# Point defects in crystals that contain strontium: change in volume per atom, density of states near the Fermi level and distance to the site's neighbours

The following table covers 10 point defects in crystals that contain strontium. Their change in volume per atom, density of states near the Fermi level and distance to the site's neighbours are not measured values but results of r2SCAN calculations that I carried out with the unnamed code.

| crystal | crystal structure | defect | change in volume (%) | DOS within 0.4 eV of the Fermi level (states/eV per atom) | mean distance to neighbours (Å) |
|---|---|---|---|---|---|
| SrNi4O8 | R-3m | 25% Co | −3.54 | 0.39 | 1.8854 |
| SrCu2O3 | Pmmn | Lu-doped, cell of 48 atoms | −1.86 | 0.31 | 2.4020 |
| Sr2AlGa3Au4 | C222 | Pd-doped, cell of 30 atoms | −0.46 | 0.43 | 2.5345 |
| Sr3NbAl2O9 | P-3m1 | 11.1% La | −0.02 | 0.31 | 2.6982 |
| SrCuO2 | P4/mmm | 12.5% Al | 0.24 | 0.16 | 1.8423 |
| Sr2AlMoO6 | Fm-3m | Nb-doped, cell of 40 atoms | 0.62 | 0.21 | 1.9820 |
| SrAl2GaSi | P-3m1 | In-doped, cell of 40 atoms | 1.12 | 0.29 | 2.7771 |
| SrCa2Cu3O6 | Cmmm | F-doped, cell of 24 atoms | 1.15 | 0.17 | 2.0812 |
| BaSrSi4 | P-3m1 | Bi-doped, cell of 24 atoms | 3.58 | 0.23 | 2.7480 |
| SrCuP | P6_3/mmc | Sn-doped, cell of 24 atoms | 3.77 | 0.14 | 2.5519 |

Where one crystal has a larger change in volume per atom than another, its density of states near the Fermi level is in most cases lower. The tendency does not hold for Bi-doped BaSrSi4 and SrCuO2 with 12.5% Al. The change in volume per atom is 3.58 % for Bi-doped BaSrSi4 and 0.24 % for SrCuO2 with 12.5% Al, so it is larger for Bi-doped BaSrSi4, whereas the density of states near the Fermi level of Bi-doped BaSrSi4 (0.23 states/eV per atom) is higher than that of SrCuO2 with 12.5% Al (0.16 states/eV per atom). The 4 crystals that contain copper have a mean density of states near the Fermi level of 0.20 states/eV per atom, and the others one of 0.31 states/eV per atom.